I ran PBEsol calculations in ABINIT 10.8.3 for 8 crystals of space group P3m1 that contain oxygen. The table gives their band gap and formation energy. The mean atomic mass column comes straight from the formula, not from any calculation.

```json
[
  {"crystal": "CaZnO2", "band gap (eV)": 1.635, "formation energy (eV/atom)": -2.0988, "mean atomic mass (u)": 34.36},
  {"crystal": "ZrHfTiPb3O9", "band gap (eV)": 2.800, "formation energy (eV/atom)": -2.4989, "mean atomic mass (u)": 72.21},
  {"crystal": "GaCuSO", "band gap (eV)": 0.000, "formation energy (eV/atom)": -0.7357, "mean atomic mass (u)": 45.33},
  {"crystal": "Hf2TiPb3O9", "band gap (eV)": 2.790, "formation energy (eV/atom)": -2.5255, "mean atomic mass (u)": 78.03},
  {"crystal": "GaCuSeO", "band gap (eV)": 0.000, "formation energy (eV/atom)": -0.5847, "mean atomic mass (u)": 57.06},
  {"crystal": "YInO3", "band gap (eV)": 1.999, "formation energy (eV/atom)": -2.5248, "mean atomic mass (u)": 50.34},
  {"crystal": "GaCuTeO", "band gap (eV)": 0.000, "formation energy (eV/atom)": -0.4149, "mean atomic mass (u)": 69.22},
  {"crystal": "ZnCuO2", "band gap (eV)": 0.000, "formation energy (eV/atom)": -0.9164, "mean atomic mass (u)": 40.23}
]
```

For the 4 crystals that contain copper, I get a mean band gap of 0.000 eV. The remaining ones give 2.306 eV. Band gap and formation energy mostly move in opposite directions. Where the band gap is larger, the formation energy is usually lower. Against this, ZrHfTiPb3O9 has a larger band gap than Hf2TiPb3O9 (2.800 eV against 2.790 eV). Its formation energy, -2.4989 eV/atom, is higher than that of Hf2TiPb3O9, -2.5255 eV/atom.